**Films that contain zinc: band gap and ionisation energy**

For 17 films that contain zinc, the band gap and ionisation energy were calculated with HSE06@PBE using GPAW 26.7.0, and the results are given below. Geometries were taken from a prior relaxation with PBE.

| crystal | crystal structure | film | band gap (eV) | ionisation energy (eV) |
|---|---|---|---|---|
| K4ZnP2(11-20) | R-3m | 5.7 Å | 1.1 | 2.5 |
| Ba3ZnP2S(110) | P4/mmm | 9.9 Å | 1.2 | 3.8 |
| Sr2ZnCdP2F2(100) | – | 8 Å, Cd at the surface | 1.1 | 4.0 |
| ZnTe(110) | – | 9 Å, Te at the surface | 2.5 | 5.7 |
| Zn3Te2S(010) | Cm | 12.6 Å | 2.2 | 5.8 |
| Mg2ZnCdO4(110) | P4mm | 11.1 Å | 2.3 | 5.9 |
| Mg2ZnTe2S(11-20) | P3m1 | 6.5 Å | 2.8 | 6.2 |
| MgZnTe2(11-20) | P3m1 | 4.5 Å | 3.5 | 6.3 |
| MgZnO2(010) | C2/m | 6.1 Å | 2.7 | 6.3 |
| Zn2TeS(11-20) | R3m | 4.1 Å | 3.5 | 6.4 |
| ZnCd2Se2S(010) | Cm | 8.4 Å | 2.4 | 6.5 |
| ZnCdHgS3(010) | Cm | 8.1 Å | 2.3 | 6.6 |
| Zn6Cd2TeS7(11-20) | – | 8 Å, Te at the surface | 3.2 | 6.7 |
| Zn3SO2(100) | Imm2 | 6.9 Å | 3.2 | 7.3 |
| ZnBeO2(11-20) | P3m1 | 5.9 Å | 4.3 | 7.6 |
| ZnSiO3(100) | C2/m | 17.8 Å | 3.1 | 7.7 |
| ZnCl2(110) | I-42d | 6.2 Å | 5.3 | 8.7 |

The 3 crystals that contain phosphorus have a mean band gap of 1.1 eV, the others one of 3.1 eV. Crystals with a higher ionisation energy mostly have a larger band gap as well. Compare ZnCdHgS3(010) and Mg2ZnTe2S(11-20): the ionisation energy is 6.6 eV for ZnCdHgS3(010) and 6.2 eV for Mg2ZnTe2S(11-20), while the band gap is 2.3 eV and 2.8 eV. So the crystal with the higher ionisation energy here has the smaller band gap.